The density and mean nearest-neighbour distance of selected crystals that contain germanium, as calculated

Each row of the table corresponds to one of 11 crystals that contain germanium and gives its density and mean nearest-neighbour distance. The values were calculated with PBE using GPAW 26.7.0.

```
crystal,structure,density (g/cm³),mean nearest-neighbour distance (Å)
LiBe2SiGe,P4/nmm,2.9,2.381
Si3Ge4Sn,Pmm2,4.3,2.457
SiGe3O8,Cmmm,5.5,1.852
Ge2Sb2Se5,Cm,5.4,2.657
NaGeI3,P2_1/m,3.8,2.866
SrGe2,CdI2 type,4.9,2.804
Si5Ge6Sn,Cm,4.1,2.440
Ge4Te3S,Pm-3m,5.8,2.941
VW3Si7Ge,I4mm,8.8,2.591
V2Mo8Si3Ge3,C2,8.4,2.535
Si5Ge8Pb3,Pmm2,5.4,2.514
```

No clear trend connects the mean nearest-neighbour distance with the density here.

Not every crystal here is known to be makeable, since calculations of this kind do not settle that question, and some exist only on paper.